The table lists elastic constant C11, elastic constant C13, elastic constant C33 and volume per atom for 10 crystals that contain cobalt, all calculated with MEAM in LAMMPS.

```
crystal   structure  C11 (GPa)  C13 (GPa)  C33 (GPa)  volume per atom (Å³)
Mn3Co2Ni     P4/mmm     137.70      162.0     199.06                  11.5
MnCo3        P4/mmm     198.09      177.4     208.19                  11.2
Al5Co4Ni       P4/m     267.09      122.7     233.49                  11.8
CoCu2         P-3m1     274.50      121.9     267.43                  11.7
FeCo2Ni      P4/mmm     298.56      187.1     293.03                  11.2
Fe2Co2Ni        R3m     305.57      127.5     322.25                  11.3
CoPt        WC type     373.21      175.3     348.30                  13.6
Fe4CoNi2       R-3m     312.24      103.2     352.93                  11.6
Fe2Co7Ni       P3m1     312.73      137.6     361.58                  11.2
Co3Pd2         R-3m     339.20      202.3     471.58                  12.7
```

Sorting by elastic constant C11 roughly sorts by elastic constant C33 as well, with a higher elastic constant C11 usually meaning a higher elastic constant C33. Not every pair follows the tendency. The elastic constant C11 of CoPt is higher than that of Fe2Co7Ni (373.21 GPa versus 312.73 GPa), while its elastic constant C33 of 348.30 GPa is lower than the 361.58 GPa of Fe2Co7Ni. The highest elastic constant C11 in the table belongs to CoPt (373.21 GPa), the lowest elastic constant C11 to Mn3Co2Ni (137.70 GPa).